We list 11 films with (110) faces in the table below. Each row shows the surface energy and mean nearest-neighbour distance of one crystal. These values were computed with PET-MAD-S 1.6 in UPET 0.3.1.

| crystal | crystal structure | film | surface energy (J/m²) | mean nearest-neighbour distance (Å) |
|---|---|---|---|---|
| ZnS(110) | zinc blende | 17.1 Å | 0.54 | 2.3040 |
| InAs(110) | zinc blende | 10.7 Å | 0.57 | 2.6257 |
| MgCuSn(110) | half-Heusler | 4.4 Å | 1.01 | 2.5990 |
| Al(110) | fcc | 9.9 Å | 1.13 | 2.7870 |
| BAs(110) | zinc blende | 6.8 Å | 1.60 | 2.0209 |
| Al2Ru(110) | I4/mmm | 13.3 Å | 1.87 | 2.5422 |
| HfPtGe(110) | half-Heusler | 8.6 Å | 2.10 | 2.6022 |
| AlRh(110) | CsCl type | 6.4 Å | 2.11 | 2.5504 |
| Mo(110) | bcc | 13.4 Å | 3.02 | 2.6705 |
| ScN(110) | rock salt | 7.9 Å | 3.14 | 2.1467 |
| WMo(110) | CsCl type | 17.8 Å | 3.23 | 2.6987 |

In this table, the surface energy and the mean nearest-neighbour distance show no clear relation. The surface energy ranges from 0.54 J/m² for ZnS(110) to 3.23 J/m² for WMo(110).